**Calculated net spin moment per atom and mean nearest-neighbour distance for crystals that contain vanadium**

This table holds net spin moment per atom and mean nearest-neighbour distance for 9 crystals that contain vanadium. The values come from r2SCAN calculations run in the unnamed plane-wave code.

| crystal | structure | net moment per atom (μB) | mean nearest-neighbour distance (Å) |
|---|---|---|---|
| VWO5 | Amm2 | 0.127 | 1.863 |
| TiVO4 | I-4m2 | 0.167 | 1.913 |
| TiVO4 | P2_12_12_1 | 0.167 | 1.825 |
| BaVO3 | cubic perovskite | 0.200 | 2.131 |
| VO2 | Pbca | 0.333 | 1.790 |
| V3Cu | Pm-3n | 0.360 | 2.410 |
| V3WO8 | C2/m | 0.417 | 1.927 |
| VCo2SiGe | Cmcm | 0.580 | 2.328 |
| Hf3VCo4 | Im-3m | 0.655 | 2.689 |

In most pairs, the crystal with the larger net spin moment per atom also has the larger mean nearest-neighbour distance. VO2 and TiVO4 (I-4m2) go against this. The net spin moment per atom is 0.333 μB for VO2 and 0.167 μB for TiVO4 (I-4m2), while the mean nearest-neighbour distance is 1.790 Å for VO2 and 1.913 Å for TiVO4 (I-4m2), so VO2 has the smaller mean nearest-neighbour distance despite its larger net spin moment per atom. For the 6 crystals that contain oxygen, the mean net spin moment per atom is 0.235 μB. For all other crystals it is 0.532 μB.